The table below gives minimum direct gap and electron affinity for 7 films with (11-20) faces, all calculated with r2SCAN+D4 using the unnamed plane-wave code.

```
crystal            crystal structure    film  minimum direct gap (eV)  electron affinity (eV)
Li4CuAgSb2(11-20)                R3m   6.9 Å                    0.244                   3.256
MgO(11-20)                  wurtzite   6.6 Å                    3.713                   2.147
In5Sb2P3(11-20)                  R3m   6.5 Å                    0.827                   4.419
Cd2PCl(11-20)                    R3m  10.8 Å                    1.155                   3.954
CaCu2S2(11-20)                 P-3m1   3.8 Å                    1.763                   2.330
GaCuO2(11-20)                   R-3m   8.9 Å                    1.003                   3.713
LaAlO3(11-20)                   R-3c   5.4 Å                    4.251                   1.772
```

Of all entries, In5Sb2P3(11-20) has the largest electron affinity, at 4.419 eV, and LaAlO3(11-20) has the smallest, at 1.772 eV. As a rule, the larger the minimum direct gap, the smaller the electron affinity, although the trend is not strict. One exception is Cd2PCl(11-20): its minimum direct gap is larger than that of Li4CuAgSb2(11-20) (1.155 eV against 0.244 eV), yet its electron affinity is larger (3.954 eV against 3.256 eV). Averaged over the 3 crystals that contain oxygen, the electron affinity is 2.544 eV, against 3.490 eV for the rest.